# Calculated maximum atomic spin moment and density of states near the Fermi level of point defects in crystals that contain silicon

We calculated the maximum atomic spin moment and density of states near the Fermi level for 8 point defects in crystals that contain silicon with r2SCAN in the unnamed code, and the results are listed below. A different method, PBEsol, was used earlier to relax the crystal structures.

```
crystal      crystal structure                                                               defect  max. spin moment of an atom (μB)  DOS within 0.4 eV of the Fermi level (states/eV per atom)
ThCr2Si2                I4/mmm                                           Ta-doped, cell of 25 atoms                               2.7                                                       0.55
Fe2SiGe                  P-6m2                                           Sn-doped, cell of 36 atoms                               2.0                                                       0.58
MnCo2Si                Heusler                                           Hg-doped, cell of 32 atoms                               3.1                                                       0.35
HfCoNiSi2                I-4m2                                         Ni vacancy, cell of 24 atoms                               0.7                                                       0.50
LaMnSi2                   Cmcm                                    Mn interstitial, cell of 33 atoms                               2.2                                                       0.43
CoPdSi                   P-62m                                           As-doped, cell of 27 atoms                               1.2                                                       0.55
Ni2Pd2SiGe3                 Pm                        25% Mn, +3% biaxial strain in the (001) plane                               2.9                                                       0.32
CePd2Si2                I4/mmm  Al-doped, −1.6% biaxial strain in the (001) plane, cell of 25 atoms                               0.7                                                       0.98
```

The density of states near the Fermi level runs from 0.32 states/eV per atom for Ni2Pd2SiGe3 with 25% Mn up to 0.98 states/eV per atom for Al-doped CePd2Si2. As a general tendency, the maximum atomic spin moment is smaller where the density of states near the Fermi level is higher. The trend is not followed by Sn-doped Fe2SiGe and the Ni vacancy in HfCoNiSi2. The density of states near the Fermi level of Sn-doped Fe2SiGe is higher (0.58 states/eV per atom, against 0.50 states/eV per atom for the Ni vacancy in HfCoNiSi2), while the maximum atomic spin moment of Sn-doped Fe2SiGe, at 2.0 μB, is larger than the 0.7 μB of the Ni vacancy in HfCoNiSi2.